Calculated values of density of states near the Fermi level and Fermi velocity are reported here for 10 crystals that contain rhodium. They were obtained with SIESTA at the LDA level. The crystal structures had previously been relaxed with PBEsol. Unlike the other columns, the mean atomic mass is obtained from the formula alone and not from the calculations.

```
crystal          DOS within 0.2 eV of the Fermi level (states/eV per atom)  mean atomic mass (u)  mean Fermi velocity (×10⁵ m/s)
Pd2RhIr (C2/m)                                                         1.4                   127                             3.4
CoRh (C2/m)                                                            1.4                    81                             2.7
CoRh (WC type)                                                         1.4                    81                             3.1
Pt2RhIr (P3m1)                                                         1.4                   171                             3.5
RhMo3 (P-6m2)                                                          1.0                    98                             4.0
NbCoRhRu (Pmmm)                                                        0.9                    89                             4.0
Ag2RhIr (P3m1)                                                         0.9                   128                             4.0
RhRu3 (P-6m2)                                                          0.8                   102                             5.4
Al2RhIr (P3m1)                                                         0.7                    87                             4.6
Li2GaRh (F-43m)                                                        0.3                    47                             7.9
```

The values of Fermi velocity span the interval between 2.7 ×10⁵ m/s, for CoRh (C2/m), and 7.9 ×10⁵ m/s, for Li2GaRh. In most cases, a crystal whose density of states near the Fermi level is higher has a Fermi velocity that is lower. A comparison of RhRu3 and Al2RhIr runs against this tendency. RhRu3 has the higher density of states near the Fermi level of the two (0.8 states/eV per atom against 0.7 states/eV per atom), while its Fermi velocity (5.4 ×10⁵ m/s) is higher than that of Al2RhIr (4.6 ×10⁵ m/s).